Listed below are 8 films with (11-20) faces that contain nitrogen together with their band gap, surface energy and work function. These values were obtained from PBEsol calculations in VASP.

| crystal | crystal structure | film | band gap (eV) | surface energy (J/m²) | work function (eV) |
|---|---|---|---|---|---|
| Sr2N(11-20) | R-3m | 5.7 Å | 0.00 | 0.69 | 2.31 |
| Zr2Hf2CN3(11-20) | R3m | 6.4 Å | 0.00 | 3.18 | 3.29 |
| TaNbN(11-20) | P3m1 | 4.6 Å | 0.00 | 2.90 | 3.60 |
| Zr2Ti2C3N(11-20) | R-3m | 4.7 Å | 0.00 | 3.40 | 3.66 |
| ZrMoN2(11-20) | P-6m2 | 5.9 Å | 0.00 | 2.38 | 3.78 |
| TiTaCN(11-20) | R3m | 4.6 Å | 0.00 | 3.38 | 3.96 |
| WN2(11-20) | P6_3/mmc | 4.4 Å | 0.00 | 3.62 | 3.98 |
| TaN(11-20) | WC type | 4.4 Å | 0.00 | 3.52 | 4.22 |

A tendency is apparent: where the work function is larger, the surface energy is usually higher as well. This does not hold for ZrMoN2(11-20) and Zr2Hf2CN3(11-20). The work function is 3.78 eV for ZrMoN2(11-20) and 3.29 eV for Zr2Hf2CN3(11-20), whereas the surface energy is 2.38 J/m² for ZrMoN2(11-20) and 3.18 J/m² for Zr2Hf2CN3(11-20), so that the surface energy of ZrMoN2(11-20) is lower. At 3.62 J/m², the surface energy of WN2(11-20) is the highest in this set. That of Sr2N(11-20), at 0.69 J/m², is the lowest.